Crystals of space group R-3m: minimum direct gaps

The table lists the minimum direct gaps of 10 crystals of space group R-3m, calculated with r2SCAN in VASP 6.6.1. The crystal structures were relaxed beforehand with PBE. Mean atomic mass comes from the formula alone, not from the calculations.

| crystal | minimum direct gap (eV) | mean atomic mass (u) |
|---|---|---|
| ScTlTe2 | 0.76 | 126 |
| PbSnS2 | 0.16 | 98 |
| NaYSe2 | 3.24 | 67 |
| NaYS2 | 3.56 | 44 |
| Sc5In2N7 | 1.92 | 39 |
| NaYO2 | 4.99 | 36 |
| Sc6InN7 | 1.59 | 34 |
| Li7AuO4 | 3.16 | 26 |
| Mg3ZnSi2O8 | 4.26 | 23 |
| LiAlO2 | 7.23 | 16 |

Minimum direct gap ranges from 0.16 eV for PbSnS2 to 7.23 eV for LiAlO2. Crystals with a larger minimum direct gap mostly have a lower mean atomic mass. An exception: NaYSe2, with minimum direct gap 3.24 eV, has a mean atomic mass of 67 u, while Sc6InN7, with minimum direct gap 1.59 eV, has 34 u. So NaYSe2 has the larger minimum direct gap, but its mean atomic mass is higher. Replacing one element by the next one down its group lowers the minimum direct gap each time: NaYO2 4.99 eV, NaYS2 3.56 eV, NaYSe2 3.24 eV.